**Screening of crystals that contain indium: effective hole mass and band gap**

Listed below are the effective hole mass and band gap of 7 crystals that contain indium, as obtained from calculations at the PBE level with CP2K. The mean atomic mass requires no calculation of the kind reported here, since it is fixed by the chemical formula. Whether all of these crystals can actually be made is not shown by calculations of this kind, and some of them exist only on paper.

```
crystal              hole mass (mₑ)  mean atomic mass (u)  band gap (eV)
AlGaIn2P4 (Cm)                  0.2                    56           1.05
In2Ag4BrCl5 (P3m1)              1.1                    77           1.44
ScInTe3 (Cc)                    0.8                   109           1.09
Sc7InN8 (P2/m)                  0.4                    34           0.40
AlInP2 (P3m1)                   0.3                    51           1.39
ZnIn2Te4 (I-4)                  0.2                   115           0.79
AlGa4In3O12 (P-3m1)             1.7                    42           1.57
```

Of all entries, AlGa4In3O12 has the largest band gap and Sc7InN8 the smallest band gap, at 1.57 eV and 0.40 eV respectively. Crystals with a larger effective hole mass tend to have a larger band gap as well, although the trend is not without exceptions. Sc7InN8 and AlGaIn2P4 go against this tendency. Sc7InN8 has the larger effective hole mass of the two (0.4 mₑ against 0.2 mₑ). Yet its band gap is smaller: 0.40 eV against 1.05 eV. Averaged over the 3 crystals that contain aluminium, the band gap is 1.34 eV. The remaining crystals average 0.93 eV.